# Calculated lattice parameter a, density and longitudinal speed of sound for crystals with the half-Heusler structure

The lattice parameter a, density and longitudinal speed of sound of 11 crystals with the half-Heusler structure are tabulated below. I obtained them from calculations with SevenNet-0, carried out in SevenNet.

```
crystal  a (Å)  density (g/cm³)  longitudinal speed of sound (km/s)
KInIr    6.823            7.237                                 3.1
ScNiSb   6.125            6.516                                 4.6
ErHgSn   6.882            9.915                                 2.6
TiRhAs   5.919            7.231                                 5.0
AlInPd   6.214            6.871                                 4.0
HfCoSi   5.775            9.159                                 5.1
LuHgSn   6.846           10.234                                 2.6
LuNiSb   6.269            9.582                                 3.9
YRuBi    6.633            9.080                                 3.6
MgCuBi   6.457            7.322                                 3.3
TiNiSb   5.953            7.190                                 5.2
```

The 3 crystals that contain antimony have a mean longitudinal speed of sound of 4.6 km/s. For the others the mean is 3.7 km/s. Longitudinal speed of sound and lattice parameter a broadly move in opposite directions. Most crystals with a higher longitudinal speed of sound have a smaller lattice parameter a. One exception is YRuBi: its longitudinal speed of sound is higher than that of MgCuBi (3.6 km/s against 3.3 km/s), yet its lattice parameter a is larger (6.633 Å against 6.457 Å).